# Comparing maximum shift of a host atom, outward shift of the neighbours and density of states near the Fermi level among point defects in crystals that contain aluminium

We begin with a table of 19 point defects in crystals that contain aluminium. It shows the maximum shift of a host atom, outward shift of the neighbours and density of states near the Fermi level of each crystal, calculated in the unnamed plane-wave code with r2SCAN.

| crystal | crystal structure | defect | max. shift of a host atom (Å) | mean outward shift of neighbours (Å) | DOS within 0.4 eV of the Fermi level (states/eV per atom) |
|---|---|---|---|---|---|
| Sc3AlCu2 | P4/mmm | Al-on-Sc antisite (8-fold site), cell of 24 atoms | 0.110 | -0.104 | 0.62 |
| Zr2Al3Au | R-3m | Al vacancy, cell of 47 atoms | 0.092 | -0.074 | 0.71 |
| Al5GaAs3N3 | P3m1 | N vacancy (site 2 of 3), cell of 47 atoms | 0.578 | -0.074 | 0.13 |
| NbAl6W | P4/mmm | Nb vacancy, cell of 31 atoms | 0.135 | -0.049 | 0.34 |
| Al5Mo | R-3c | Al vacancy (next to 9 Al and 3 Mo), cell of 47 atoms | 0.124 | -0.043 | 0.19 |
| LiAlSi | P4/nmm | Li-on-Al antisite, cell of 24 atoms | 0.145 | -0.034 | 0.19 |
| Al | P6_3/mmc | Al vacancy (site 2 of 2), cell of 47 atoms | 0.037 | -0.031 | 0.36 |
| AlNi | R-3m | Al vacancy, cell of 31 atoms | 0.061 | -0.028 | 0.52 |
| TaNbAl6 | Cmmm | Al vacancy (site 1 of 3), cell of 31 atoms | 0.055 | -0.023 | 0.28 |
| LaYAl6 | P-6m2 | Al vacancy (site 1 of 2), cell of 47 atoms | 0.115 | -0.013 | 0.36 |
| Nb6AlSiC4 | P-6m2 | Al vacancy, cell of 47 atoms | 0.075 | -0.011 | 0.38 |
| ThAl2Au2 | P4/nmm | Th vacancy, cell of 29 atoms | 0.106 | -0.003 | 0.45 |
| V3Al2WC2 | P3m1 | V-on-Al antisite (next to 6 Al, 3 V and 3 W), cell of 32 atoms | 0.024 | 0.001 | 0.56 |
| Ti2NbAl9 | C2/m | Nb-on-Ti antisite, cell of 36 atoms | 0.018 | 0.011 | 0.31 |
| La2Al2I | P6_3/mmc | La vacancy, cell of 39 atoms | 0.037 | 0.015 | 0.45 |
| Al4CuPt | R-3m | Al vacancy (4-fold site), cell of 23 atoms | 0.050 | 0.038 | 0.31 |
| Hf6Al2CN | C2/m | Hf vacancy (next to 1 C and 1 N), cell of 29 atoms | 0.108 | 0.053 | 0.53 |
| Ca2Al3As3 | P4mm | Al vacancy (10-fold site), cell of 31 atoms | 0.711 | 0.097 | 0.30 |
| AlP | NiAs type | Al-on-P antisite, cell of 72 atoms | 0.205 | 0.186 | 0.12 |

If we compare outward shift of the neighbours and maximum shift of a host atom, no consistent pattern emerges in this set.